# Calculated lattice parameter a and density of crystals of space group Aem2 that contain sulfur

The table lists the lattice parameter a and density of 10 crystals of space group Aem2 that contain sulfur. All values were calculated with PBEsol in VASP 6.6.1.

| crystal | a (Å) | density (g/cm³) |
|---|---|---|
| La2TeSO2 | 6.0794 | 6.26 |
| Ag2GePbS4 | 7.1378 | 5.46 |
| ZnGa2S4 | 7.4337 | 3.88 |
| LiGa2CuS4 | 7.5963 | 3.70 |
| Cu2ZnSnS4 | 7.6464 | 4.65 |
| GaCuTeS | 7.9738 | 5.43 |
| ZnAg2SnS4 | 8.0580 | 4.91 |
| InAgS2 | 8.1810 | 4.97 |
| GaAuTeS | 8.2136 | 7.09 |
| GaAgTeS | 8.3956 | 5.55 |

Of all crystals in the table, GaAgTeS has the largest lattice parameter a, at 8.3956 Å. The smallest lattice parameter a belongs to La2TeSO2, at 6.0794 Å. The density and the lattice parameter a show no clear relation in this table. In GaCuTeS 7.9738 Å, GaAgTeS 8.3956 Å, GaAuTeS 8.2136 Å, one element moves down its group. The lattice parameter a rises at some steps and falls at others.